Calculated formation energies of crystals that contain cobalt

Calculated values of the formation energies are given below for 10 crystals that contain cobalt. They were obtained with PBEsol, using VASP 6.6.1. The mean atomic mass is included for comparison. It is obtained from the formula rather than from the calculations.

```
crystal            formation energy (eV/atom)  mean atomic mass (u)
ZrCoH2 (Cmmm)                          −0.398                    38
VCo3Si4 (R3)                           −0.562                    43
Co3B (Pnma)                            −0.223                    47
ScMnCo (Imma)                          −0.280                    53
Co3Ir2Si10 (R-3m)                      −0.557                    56
Mn2CoRh (Heusler)                       0.004                    68
CoNi2AgGe4 (Pm)                        −0.183                    72
FeCo2Pd3 (Cm)                           0.041                    82
TaNb2Co3 (Cm)                          −0.041                    91
Fe3Co3Pt2 (P-4m2)                      −0.074                    92
```

Of all entries, the formation energy of FeCo2Pd3 is the highest, with 0.041 eV/atom. The formation energy of VCo3Si4 is the lowest, with −0.562 eV/atom. In general, a higher formation energy is accompanied by a higher mean atomic mass, although the relation is not strict. An exception is provided by Co3B and Co3Ir2Si10. The formation energy is higher for Co3B, at −0.223 eV/atom compared with −0.557 eV/atom, yet the mean atomic mass of Co3B is lower, at 47 u compared with 56 u. Mn2CoRh and Fe3Co3Pt2 constitute a further case in which the tendency is not obeyed. Despite the higher formation energy of Mn2CoRh (0.004 eV/atom, as against −0.074 eV/atom), the mean atomic mass calculated for Mn2CoRh, 68 u, is lower than the 92 u of Fe3Co3Pt2.